Each row is one of 12 films with (11-20) faces that contain nitrogen. The columns hold surface energy, mean nearest-neighbour distance and work function. The values come from PBEsol calculations run in GPAW.

| crystal | crystal structure | film | surface energy (J/m²) | mean nearest-neighbour distance (Å) | work function (eV) |
|---|---|---|---|---|---|
| ZnSiN2(11-20) | R-3m | 4.2 Å | 2.63 | 1.93 | 4.51 |
| MoN(11-20) | WC type | 7.1 Å | 2.31 | 2.10 | 4.39 |
| Cd2NF(11-20) | R-3m | 6.9 Å | 0.98 | 2.25 | 4.56 |
| TaWN2(11-20) | P-6m2 | 5.8 Å | 2.56 | 2.08 | 4.55 |
| Al3AsN2(11-20) | P3m1 | 9.8 Å | 0.55 | 1.97 | 3.92 |
| TaNbN(11-20) | P3m1 | 7.7 Å | 2.99 | 2.08 | 3.68 |
| Nb2CN(11-20) | P3m1 | 4.9 Å | 1.60 | 1.99 | 3.97 |
| TaN(11-20) | WC type | 5.9 Å | 3.41 | 2.10 | 4.44 |
| B2PN(11-20) | R3m | 4.3 Å | 1.11 | 1.61 | 5.50 |
| NbAlN2(11-20) | R-3m | 4.3 Å | 2.96 | 2.05 | 3.97 |
| NbN(11-20) | WC type | 5.9 Å | 3.18 | 2.10 | 4.05 |
| Ba2N(11-20) | R-3m | 5.9 Å | 0.41 | 2.49 | 2.15 |

The work function ranges from 2.15 eV for Ba2N(11-20) to 5.50 eV for B2PN(11-20). Sorting by mean nearest-neighbour distance gives no clear order in work function.